Table of crystals of four elements with formation energy, mean nearest-neighbour distance and net spin moment per atom

Below are formation energy, mean nearest-neighbour distance and net spin moment per atom for 10 crystals of four elements. All numbers come from our own PBEsol calculations in VASP.

| crystal | structure | formation energy (eV/atom) | mean nearest-neighbour distance (Å) | net moment per atom (μB) |
|---|---|---|---|---|
| Sr2TiMnTe6 | P-3m1 | -0.782 | 2.86 | 0.318 |
| Cr5FeTe3Se3 | P3m1 | -0.047 | 2.61 | 1.482 |
| CoNi2Cu2Pt | P3m1 | 0.056 | 2.47 | 0.460 |
| CoPtRu6Si8 | Pm | -0.640 | 2.39 | 0.030 |
| Ba3Fe2SO5 | P4/mmm | -2.008 | 2.28 | 0.697 |
| Y2Ti2S3O3 | P-4m2 | -2.274 | 2.20 | 0.080 |
| Hf3Ti2CrN6 | Pm | -1.699 | 2.12 | 0.153 |
| CrIrBi2O6 | P4mm | -1.137 | 2.05 | 0.288 |
| Hf2TiNbO8 | Cmmm | -3.230 | 2.01 | 0.072 |
| La2AlFeO6 | C2/m | -2.938 | 2.01 | 0.500 |

The table shows the formation energy mostly following the mean nearest-neighbour distance: larger mean nearest-neighbour distance, higher formation energy. Compare Sr2TiMnTe6 with CoNi2Cu2Pt: the mean nearest-neighbour distance of Sr2TiMnTe6 is larger (2.86 Å against 2.47 Å), and still its formation energy is lower, at -0.782 eV/atom against 0.056 eV/atom. These calculations do not show whether all of these crystals can be made, and some exist only on paper.